## Formation energy, density and mean nearest-neighbour distance for crystals that contain ruthenium

The table below lists 16 crystals that contain ruthenium with their formation energy, density and mean nearest-neighbour distance. All values were calculated with PBEsol in VASP.

```
crystal,structure,formation energy (eV/atom),density (g/cm³),mean nearest-neighbour distance (Å)
Co2RuSi6,Immm,-0.49,5.397,2.32
Ir3RuSi8,C2/m,-0.50,8.237,2.44
NbRuW2O8,Cmmm,-2.04,8.653,1.97
RuSbAs,Pmn2_1,-0.32,8.785,2.50
NbIr2RuO8,Imm2,-1.41,8.993,1.97
Zn2Co2Ru2SiGe,P-4m2,-0.28,9.500,2.49
HfTiNbRuN4,P2/m,-1.12,9.629,2.15
Ru2Pb3O7,I4/mmm,-1.03,9.893,2.11
Ir3RuSe8,R-3,-0.34,10.132,2.46
NbCoRu,Imma,-0.13,10.230,2.55
InCuAgRu,Pmmm,0.17,10.525,2.72
Co7Rh3Ru2,P321,0.11,10.954,2.47
ZrRuBi,P-62m,-0.14,11.289,2.78
Ru3Ge,P6_3/mmc,0.11,11.486,2.63
RuWCN,P-6m2,0.24,12.890,2.14
Pt4Ru,Immm,0.00,19.973,2.70
```

Among these crystals, RuWCN has the highest formation energy (0.24 eV/atom) and NbRuW2O8 the lowest (-2.04 eV/atom). Crystals with a higher formation energy tend to have a higher density as well, though not in every case. Not every pair follows this. For Co2RuSi6 the formation energy is -0.49 eV/atom and the density is 5.397 g/cm³. For NbIr2RuO8 they are -1.41 eV/atom and 8.993 g/cm³. So the higher formation energy here comes with the lower density.

Whether all of these crystals can be made is not something these calculations answer. Some of them exist only on paper so far.